Work function, mean nearest-neighbour distance and surface energy of films with (10-11) faces from calculation

Covered here: 7 films with (10-11) faces, each with its work function, mean nearest-neighbour distance and surface energy as calculated by r2SCAN in the unnamed plane-wave code.

```
crystal          crystal structure    film  work function (eV)  mean nearest-neighbour distance (Å)  surface energy (J/m²)
VB2(10-11)                  P6/mmm  15.6 Å                 4.7                                1.889                  2.151
HfB2(10-11)                 P6/mmm  14.9 Å                 4.3                                2.017                  3.056
Pt3Ru2(10-11)                 R-3m   7.0 Å                 5.2                                2.599                  2.398
Ti(10-11)                   P6/mmm  15.9 Å                 4.0                                2.669                  2.211
InAuSn(10-11)                 R-3m   8.0 Å                 4.2                                2.751                  0.586
GeSb2Te4(10-11)               R-3m  11.3 Å                 4.9                                2.855                  0.190
ThAg2(10-11)                P6/mmm  10.3 Å                 3.5                                2.914                  1.153
```

Across the table, mean nearest-neighbour distance mostly falls as surface energy increases, so a higher surface energy tends to mean a smaller mean nearest-neighbour distance. For Pt3Ru2(10-11) (surface energy 2.398 J/m², mean nearest-neighbour distance 2.599 Å) and VB2(10-11) (surface energy 2.151 J/m², mean nearest-neighbour distance 1.889 Å), the tendency fails: the higher surface energy belongs to Pt3Ru2(10-11), yet its mean nearest-neighbour distance is larger. Values of surface energy range from 0.190 J/m² for GeSb2Te4(10-11) up to 3.056 J/m² for HfB2(10-11).